Computed mean nearest-neighbour distance, minimum direct gap and formation energy across crystals that contain lanthanum

The table below lists the mean nearest-neighbour distance, minimum direct gap and formation energy of 19 crystals that contain lanthanum. All values were calculated with PBE in CP2K.

```
crystal,structure,mean nearest-neighbour distance (Å),minimum direct gap (eV),formation energy (eV/atom)
K2LaYTe4,C2/m,3.25,1.482,-1.473
RbKLa2S4,C2/m,3.02,2.605,-1.927
KLaCl4,R-3m,2.94,4.761,-2.338
RbLaHf2S6,P4/mmm,2.66,0.932,-1.667
LaNbPb2O6,Fm-3m,2.25,1.623,-2.055
LaScO3,P2/m,2.20,3.067,-3.299
LaScIn2O6,P-6m2,2.20,1.303,-2.208
NaLaHf2O6,P4/mmm,2.20,3.870,-3.298
NaLaZrHfO6,I-4,2.17,3.852,-3.226
LaScO3,C2/m,2.17,3.856,-3.325
La4Hf3O12,R-3,2.13,4.403,-3.525
LaAlO3,P-6m2,2.11,1.888,-2.585
LaGaO3,R-3c,2.09,3.375,-2.604
La2LuAlO6,R3,2.09,4.282,-3.152
CaLaTiAlO6,F-43m,2.07,2.753,-3.162
LaAlO3,I4/mcm,2.05,3.512,-3.243
LaAlO3,R-3,2.02,4.280,-2.975
LaAlO3,C2/m,2.00,2.385,-2.855
LaYV2O8,I-4m2,1.84,2.886,-3.009
```

By and large, the formation energy and the minimum direct gap move in opposite directions here: where the formation energy is higher, the minimum direct gap is usually smaller. The trend does not hold for KLaCl4 compared with LaScO3 (P2/m). Although KLaCl4 has the higher formation energy, -2.338 eV/atom against -3.299 eV/atom, its minimum direct gap of 4.761 eV is larger than the 3.067 eV of LaScO3 (P2/m).

Whether a crystal in this list can be made is a separate question that such calculations do not answer, and some exist only on paper.